The table lists the elastic constant C12, lattice parameter a and Poisson's ratio of 9 crystals of space group Fm-3m that contain oxygen, which we calculate with MACE-MPA-0 in MACE.

```
crystal    C12 (GPa)  a (Å)  Poisson's ratio
SrGe2PbO6      126.6  7.780            0.250
KLaTi2O6       108.4  7.849            0.257
K2TaVO6         86.5  7.884            0.239
K2TaRuO6        87.7  7.972            0.280
SrRu2PbO6      138.6  7.997            0.363
Sr2TiSnO6       87.2  8.041            0.249
CaLaTa2O6      119.4  8.089            0.396
LiHf2BiO6       93.8  8.200            0.323
K2TaBiO6        46.6  8.310            0.212
```

In most cases, a higher elastic constant C12 goes with a higher Poisson's ratio. SrGe2PbO6 and LiHf2BiO6 go against this tendency. The elastic constant C12 of SrGe2PbO6 is higher (126.6 GPa against 93.8 GPa), yet its Poisson's ratio is lower (0.250 against 0.323).